### A table of longitudinal speed of sound, elastic constant C11 and mean nearest-neighbour distance for crystals of three elements

What this table holds is the longitudinal speed of sound, elastic constant C11 and mean nearest-neighbour distance of 7 crystals of three elements. None of it is measured: every value comes from r2SCAN+D3(BJ) calculations run in VASP.

```
crystal,structure,longitudinal speed of sound (km/s),C11 (GPa),mean nearest-neighbour distance (Å)
Ga3AlN4,P-43m,8.130,292.66,1.909
InBN2,P-4m2,7.696,405.46,1.779
CaSnO3,cubic perovskite,7.577,347.06,2.171
SrSnO3,cubic perovskite,7.040,335.57,2.194
Si2SnC,I-42d,6.981,209.52,2.109
BaSnO3,cubic perovskite,6.554,311.04,2.235
Al4As3P,P-43m,6.501,124.83,2.404
```

Of all the crystals here, the longitudinal speed of sound is highest for Ga3AlN4 (8.130 km/s) and lowest for Al4As3P (6.501 km/s). On the whole, the higher the longitudinal speed of sound, the smaller the mean nearest-neighbour distance, as a rule rather than without fail. Compare Ga3AlN4 with InBN2. The longitudinal speed of sound is higher for Ga3AlN4 (8.130 km/s against 7.696 km/s), but the mean nearest-neighbour distance of Ga3AlN4 is larger (1.909 Å against 1.779 Å). In CaSnO3 7.577 km/s, SrSnO3 7.040 km/s, BaSnO3 6.554 km/s, one element steps down its group while the rest stay put, and each step lowers the longitudinal speed of sound.